The table below lists the density, formation energy and volume per atom of 9 crystals of space group Amm2 that contain germanium, all calculated with PBEsol in Quantum ESPRESSO.

| crystal | density (g/cm³) | formation energy (eV/atom) | volume per atom (Å³) |
|---|---|---|---|
| ZrTi9Ge6 | 6.218 | −0.79 | 15.99 |
| Ti10SiGe5 | 5.804 | −0.79 | 15.55 |
| ZrHfCo4Si2Ge2 | 8.678 | −0.68 | 13.53 |
| Ti2TaNiPd2Ge3 | 9.594 | −0.64 | 14.73 |
| Nb2Mo2Si5Ge3 | 7.070 | −0.45 | 14.41 |
| Ni2Pd4Ge3 | 10.200 | −0.43 | 13.76 |
| V2Mo2Si5Ge3 | 6.679 | −0.42 | 13.51 |
| Ta2Mo2Si5Ge3 | 8.770 | −0.41 | 14.39 |
| ZnCdCu4Ge2Se8 | 5.704 | −0.32 | 22.00 |

For these crystals, the formation energy and the volume per atom seem to vary independently of each other. If we split the table, the 3 crystals that contain titanium come to a mean formation energy of −0.74 eV/atom, compared with −0.45 eV/atom for the others. The series V2Mo2Si5Ge3 −0.42 eV/atom, Nb2Mo2Si5Ge3 −0.45 eV/atom, Ta2Mo2Si5Ge3 −0.41 eV/atom swaps one element for the next one down its group, and the formation energy goes up at some steps and down at others.